Using MACE-MPA-0+D3(BJ) in MACE, I worked out the distance to the site's neighbours and change in volume per atom for 14 point defects in crystals that contain aluminium, and these calculated values make up the table below.

```json
[
  {"crystal": "AlIn2SbAs2", "crystal structure": "P3m1", "defect": "12.5% Mg, −1.6% biaxial strain in the (0001) plane", "mean distance to neighbours (Å)": 2.6094, "change in volume (%)": 0.234},
  {"crystal": "Al2Ru", "crystal structure": "Fddd", "defect": "Fe-doped, cell of 48 atoms", "mean distance to neighbours (Å)": 2.5929, "change in volume (%)": -0.367},
  {"crystal": "Al3AsPN", "crystal structure": "P3m1", "defect": "11.1% Ge", "mean distance to neighbours (Å)": 2.4516, "change in volume (%)": -0.338},
  {"crystal": "AlGa5As4P2", "crystal structure": "Pm", "defect": "25% Ge", "mean distance to neighbours (Å)": 2.4309, "change in volume (%)": 0.319},
  {"crystal": "AlGa2As3", "crystal structure": "P3m1", "defect": "Fe-doped, cell of 36 atoms", "mean distance to neighbours (Å)": 2.3749, "change in volume (%)": -0.710},
  {"crystal": "Al3Ga2P5", "crystal structure": "Cm", "defect": "16.7% Zn", "mean distance to neighbours (Å)": 2.3611, "change in volume (%)": 0.368},
  {"crystal": "Al5Ga3N8", "crystal structure": "P3m1", "defect": "16.7% Pb", "mean distance to neighbours (Å)": 2.2591, "change in volume (%)": 3.130},
  {"crystal": "YAl2InN4", "crystal structure": "P3m1", "defect": "6.25% O, +3% biaxial strain in the (0001) plane", "mean distance to neighbours (Å)": 2.2330, "change in volume (%)": 0.289},
  {"crystal": "GaAlN2", "crystal structure": "P3m1", "defect": "11.1% Cd", "mean distance to neighbours (Å)": 2.1993, "change in volume (%)": 2.520},
  {"crystal": "Al2O3", "crystal structure": "R-3c", "defect": "Cd-doped, cell of 40 atoms", "mean distance to neighbours (Å)": 2.1894, "change in volume (%)": 3.570},
  {"crystal": "AlInCu2O4", "crystal structure": "P-3m1", "defect": "Zn-doped, cell of 32 atoms", "mean distance to neighbours (Å)": 2.1587, "change in volume (%)": 2.711},
  {"crystal": "MgAl2O4", "crystal structure": "R3m", "defect": "12.5% Ge", "mean distance to neighbours (Å)": 1.9784, "change in volume (%)": 1.905},
  {"crystal": "AlGa3O6", "crystal structure": "R3", "defect": "16.7% Ge", "mean distance to neighbours (Å)": 1.9645, "change in volume (%)": 0.707},
  {"crystal": "AlBN2", "crystal structure": "P3m1", "defect": "Ge-doped, cell of 36 atoms", "mean distance to neighbours (Å)": 1.8193, "change in volume (%)": 3.348}
]
```

The distance to the site's neighbours is largest for AlIn2SbAs2 with 12.5% Mg, at 2.6094 Å, and smallest for Ge-doped AlBN2, at 1.8193 Å. On the whole, crystals with a larger distance to the site's neighbours have a smaller change in volume per atom, although the pattern is not perfect.

Al5Ga3N8 with 16.7% Pb and AlGa3O6 with 16.7% Ge are a case where the tendency fails, since Al5Ga3N8 with 16.7% Pb has the larger distance to the site's neighbours (2.2591 Å compared with 1.9645 Å) but a change in volume per atom that is larger (3.130 % compared with 0.707 %). The mean distance to the site's neighbours is 2.4667 Å for the 4 crystals that contain arsenic and 2.1756 Å for all the others.